For 10 crystals that contain rubidium, we report the density and volume per atom as obtained from calculations with PET-OMat-S, run in UPET. The column with the mean atomic mass is taken from the formula of each crystal rather than from the calculations.

```
crystal	structure	mean atomic mass (u)	density (g/cm³)	volume per atom (Å³)
Rb4Au7Sn2	R-3m	150.6	7.86	31.83
RbAu	CsCl type	141.2	6.35	36.95
RbLuTeSe	Pmm2	116.8	4.35	44.57
CsRbLu2Se4	C2/m	110.5	5.93	30.95
Rb2SnPbBr6	P4/mmm	97.6	3.88	41.75
Rb2TeBr6	Fm-3m	86.4	3.75	38.27
Rb2Se	antifluorite	83.3	3.09	44.71
RbAgO	I4/mmm	69.8	4.54	25.54
CsRbNi2Cl6	P-6m2	54.8	3.40	26.80
Rb3ScCl6	Fm-3m	51.4	2.43	35.14
```

Across the table, crystals with a higher density tend to have a higher mean atomic mass as well, although the trend is not strict. One departure from this trend is RbAgO: its density of 4.54 g/cm³ is higher than that of Rb2SnPbBr6 (3.88 g/cm³), yet its mean atomic mass, 69.8 u, is lower than the 97.6 u of Rb2SnPbBr6.

Even with heavier atoms, Rb2SnPbBr6 ends up less dense than RbAgO, because its volume per atom of 41.75 Å³ exceeds the 25.54 Å³ of RbAgO by enough to compensate. Since density is simply mean atomic mass over volume per atom, nothing else is needed to explain this. The density ranges from 2.43 g/cm³ for Rb3ScCl6 up to 7.86 g/cm³ for Rb4Au7Sn2.